## Density, minimum direct gap and volume per atom computed for crystals of three elements

For 16 crystals of three elements, the density, minimum direct gap and volume per atom were calculated at the PBE level using GPAW. The results are collected in the following table. The mean atomic mass is not a result of the calculations. It follows directly from the chemical formula.

| crystal | density (g/cm³) | minimum direct gap (eV) | mean atomic mass (u) | volume per atom (Å³) |
|---|---|---|---|---|
| Li2CN2 (I4/mmm) | 1.5 | 3.73 | 10.8 | 12.14 |
| ScBN2 (R3m) | 3.5 | 2.62 | 20.9 | 10.08 |
| HfTiO4 (Pnc2) | 6.9 | 3.12 | 48.4 | 11.61 |
| HfGe2N4 (P2_1/m) | 6.4 | 1.66 | 54.3 | 14.14 |
| ZrRuN2 (R-3m) | 8.6 | 0.70 | 55.1 | 10.63 |
| K2ICl (P4/mmm) | 2.5 | 4.22 | 60.1 | 40.16 |
| Al3InAs4 (Pm) | 4.1 | 1.01 | 61.9 | 24.89 |
| KNaTe (Pnma) | 3.0 | 1.98 | 63.2 | 34.61 |
| Si3GeSn2 (I-4m2) | 4.2 | 0.20 | 65.7 | 25.88 |
| CuAg3Cl4 (P-43m) | 4.3 | 0.47 | 66.1 | 25.62 |
| Al2CdSe4 (spinel) | 4.9 | 1.31 | 68.9 | 23.47 |
| TaBrO2 (P4/mmm) | 6.0 | 2.01 | 73.2 | 20.11 |
| Na3BiSe3 (P2_13) | 4.6 | 1.93 | 73.6 | 26.39 |
| Rb3NbTe4 (I-42m) | 3.1 | 1.51 | 107.5 | 57.34 |
| CsRbI8 (Pc) | 3.9 | 1.79 | 123.4 | 51.98 |
| CdPbTe2 (R3m) | 5.7 | 1.30 | 143.7 | 41.72 |

As a rule, though not without exception, a crystal with a higher mean atomic mass also has a larger volume per atom. An exception: TaBrO2 has a higher mean atomic mass than K2ICl (73.2 u and 60.1 u), but the volume per atom of TaBrO2, 20.11 Å³, is smaller than that of K2ICl, 40.16 Å³.

The tendency fails for Al2CdSe4 and KNaTe too. Although the mean atomic mass of Al2CdSe4, 68.9 u, is higher than that of KNaTe, 63.2 u, the volume per atom of Al2CdSe4, 23.47 Å³, is smaller than that of KNaTe, 34.61 Å³. For the 3 entries that contain tellurium, the volume per atom averages 44.56 Å³. For all other entries it averages 22.85 Å³. At one end of the volume per atom range stands Rb3NbTe4 with 57.34 Å³. At the other end stands ScBN2 with 10.08 Å³.

PBE usually gives volumes slightly larger than measured, and therefore densities slightly too low.